Formation energy and mean nearest-neighbour distance, calculated for crystals that contain zirconium

This table holds calculated formation energy and mean nearest-neighbour distance for 17 crystals that contain zirconium. The method was PET-OMat-S, and the program was UPET 0.3.1.

<table>
<tr><th>crystal</th><th>formation energy (eV/atom)</th><th>mean nearest-neighbour distance (Å)</th></tr>
<tr><td>BaZrS3 (Pnma)</td><td>−1.8311</td><td>2.681</td></tr>
<tr><td>ZrHf4N5 (Immm)</td><td>−1.8105</td><td>2.256</td></tr>
<tr><td>ZrS (WC type)</td><td>−1.6468</td><td>2.644</td></tr>
<tr><td>ZrHfN (Pmn2_1)</td><td>−1.3033</td><td>2.246</td></tr>
<tr><td>ZrHfSe4 (Cmmm)</td><td>−1.1888</td><td>2.641</td></tr>
<tr><td>Zr3C2N (P6_322)</td><td>−1.0774</td><td>2.334</td></tr>
<tr><td>ZrTaIr2Si2 (Pmn2_1)</td><td>−0.9648</td><td>2.531</td></tr>
<tr><td>Zr2TiC3 (P-3m1)</td><td>−0.8533</td><td>2.283</td></tr>
<tr><td>ZrHfTi2Si4 (P-1)</td><td>−0.8007</td><td>2.541</td></tr>
<tr><td>ZrH2 (fluorite)</td><td>−0.5913</td><td>2.082</td></tr>
<tr><td>Zr2HfTaSi4 (Pmm2)</td><td>−0.4449</td><td>2.682</td></tr>
<tr><td>ZrAs (zinc blende)</td><td>−0.4429</td><td>2.625</td></tr>
<tr><td>ZrHf4Ta3Si8 (Pmm2)</td><td>−0.3752</td><td>2.661</td></tr>
<tr><td>MgZr2In2CdNi4 (Amm2)</td><td>−0.2678</td><td>2.625</td></tr>
<tr><td>ZrPbH3 (Cmcm)</td><td>−0.1099</td><td>1.993</td></tr>
<tr><td>ZrGa8 (I4/mmm)</td><td>−0.0939</td><td>2.889</td></tr>
<tr><td>ZrCr2 (P6_3/mmc)</td><td>−0.0294</td><td>2.649</td></tr>
</table>

In these data, mean nearest-neighbour distance does not follow formation energy in any clear way.